Computed band gap and electron affinity across films with (001) faces

Using CP2K 2026.2 with PBE+D3(BJ), the band gap and electron affinity were calculated for 10 films with (001) faces, and the table below gives the values. The crystal structures had been relaxed beforehand with PBEsol.

| crystal | crystal structure | film | band gap (eV) | electron affinity (eV) |
|---|---|---|---|---|
| Sn(001) | diamond | 13.1 Å, H-capped | 0.47 | 4.05 |
| Ge3Sn(001) | C2/m | 7.2 Å, H-capped | 1.07 | 3.81 |
| Ge2SnO6(001) | C2/c | 5.3 Å | 1.25 | 5.72 |
| KSbO2(001) | C2/c | 9.2 Å | 1.96 | 2.44 |
| Sr4H7Br(001) | – | 14 Å, Br at the surface | 3.27 | 2.64 |
| Mg3Zn2O5(001) | Immm | 7.5 Å | 0.95 | 3.10 |
| LiAgF4(001) | P2_1/c | 4.0 Å | 1.68 | 6.77 |
| SiGeO4(001) | P2_1 | 14.1 Å | 2.88 | 5.15 |
| LuGaO3(001) | C2/m | 17.9 Å | 1.70 | 4.70 |
| Al2O3(001) | C2/m | 16.4 Å | 2.88 | 3.89 |

Here, electron affinity and band gap vary without any clear connection between them. The 3 crystals that contain tin have a mean band gap of 0.93 eV, the others one of 2.19 eV.